### Minimum optical phonon frequency, lattice parameter b and maximum zone-centre phonon frequency without LO shift for crystals of space group Pm that contain chlorine

Listed are 6 crystals of space group Pm that contain chlorine with their minimum optical phonon frequency, lattice parameter b and maximum zone-centre phonon frequency without LO shift, all computed at the PET-OMat-S level in UPET.

| crystal | min. optical phonon at Γ (cm⁻¹) | b (Å) | max. phonon at Γ, no LO shift (cm⁻¹) |
|---|---|---|---|
| Ce2Br3Cl3 | 65.59 | 4.355 | 200.97 |
| Li2SbH2Cl | -1211.64 | 4.035 | 1886.82 |
| Na2SbH2Cl | -1351.58 | 4.027 | 1608.39 |
| Na2AsH2Cl | -1971.21 | 3.765 | 1913.19 |
| Na2PH2Cl | -2175.55 | 3.588 | 2168.63 |
| Na2H2NCl | -2478.20 | 2.997 | 3251.72 |

- The lattice parameter b is largest for Ce2Br3Cl3 and smallest for Na2H2NCl, at 4.355 Å and 2.997 Å.
- Every crystal holds the same place in the order of lattice parameter b as in the order of minimum optical phonon frequency.
- The lattice parameter b rises at every step down the group: Na2PH2Cl 3.588 Å, Na2AsH2Cl 3.765 Å, Na2SbH2Cl 4.027 Å.

Negative entries in the phonon table denote imaginary frequencies. Their presence shows that the structure is not stable in this form. Whether each of these crystals can be made is not settled by such calculations, and some are known only on paper.